We take 17 crystals that contain silicon and compare their Debye temperature, minimum optical phonon frequency and longitudinal speed of sound, calculated with SevenNet-0 using SevenNet 0.13.0. Mean atomic mass is read off the composition, so it is not a result of the runs.

| crystal | elastic Debye temperature (K) | min. optical phonon at Γ (cm⁻¹) | longitudinal speed of sound (km/s) | mean atomic mass (u) |
|---|---|---|---|---|
| Si5C7 (Cm) | 861 | 197 | 9.766 | 18.7 |
| Si5SnC6 (C2) | 771 | 179 | 9.312 | 27.6 |
| Ga2SiO5 (Pnma) | 542 | 81 | 6.913 | 30.9 |
| Si7PbC8 (P3m1) | 696 | 58 | 8.277 | 31.2 |
| Si2GeSnO8 (P2/m) | 777 | 143 | 8.839 | 31.3 |
| Si7Ge (P-4m2) | 492 | 109 | 7.418 | 33.7 |
| HfTiSiGeO8 (Imm2) | 656 | 80 | 7.787 | 37.9 |
| CoNi2RuSi8 (R3m) | 245 | 42 | 5.946 | 41.8 |
| LaLuSi2O7 (C2) | 427 | 59 | 6.031 | 43.8 |
| HfSiGeSnO8 (Imm2) | 611 | 67 | 7.346 | 43.8 |
| Si5Sn2C (P-42m) | 306 | 55 | 5.178 | 48.7 |
| VMo2Si5Ge (Cm) | 452 | 100 | 6.671 | 50.7 |
| Ca2LaSiP (P4mm) | 176 | 29 | 4.020 | 55.6 |
| V10Si3Sn3 (P-62m) | 369 | 56 | 5.682 | 59.4 |
| Pd2Si (antifluorite) | 304 | 168 | 5.132 | 80.3 |
| LaAuSi (I4_1md) | 183 | 49 | 3.692 | 121.3 |
| Au2HgSiTe4 (I-42m) | 92 | 15 | 2.647 | 141.6 |

On the whole, the crystals with a higher Debye temperature are also the ones with a higher minimum optical phonon frequency. Compare Si7PbC8 and Pd2Si. The Debye temperature of Si7PbC8 is higher (696 K against 304 K), but its minimum optical phonon frequency is lower (58 cm⁻¹ against 168 cm⁻¹). The 3 crystals that contain lanthanum have a mean minimum optical phonon frequency of 46 cm⁻¹. For the others it is 96 cm⁻¹.